# Calculated minimum direct gaps of crystals of four elements

I calculated the minimum direct gaps of 11 crystals of four elements with rev-vdW-DF2, using Quantum ESPRESSO 7.5, and put the results in the table below. I didn't compute the mean atomic mass. It is simply worked out from the formula.

```
crystal      structure  minimum direct gap (eV)  mean atomic mass (u)
HgPbSeS            R3m                    0.703                   130
HgPbSeS         P6_3mc                    0.631                   130
W2Mo2Te3Se5       P3m1                    0.784                   111
Sr2Pb2SO3         Fmm2                    0.650                    84
PtSn2Se2S4       P-3m1                    1.069                    80
HgWSO6         P-42_1m                    1.819                    57
CdGe2SnO4         I4mm                    1.021                    55
MgGe2SnO4           Cm                    1.477                    44
CuAgSi4N6        P-6m2                    0.474                    31
MoSiN2F4          Amm2                    2.364                    29
AlB5P3N3         P-6m2                    0.583                    18
```

I get the largest minimum direct gap for MoSiN2F4, 2.364 eV, and the smallest minimum direct gap for CuAgSi4N6, 0.474 eV. As far as I can tell, the mean atomic mass doesn't follow the minimum direct gap here, in either direction. I get a mean minimum direct gap of 0.661 eV for the 3 crystals that contain lead and 1.199 eV for all others.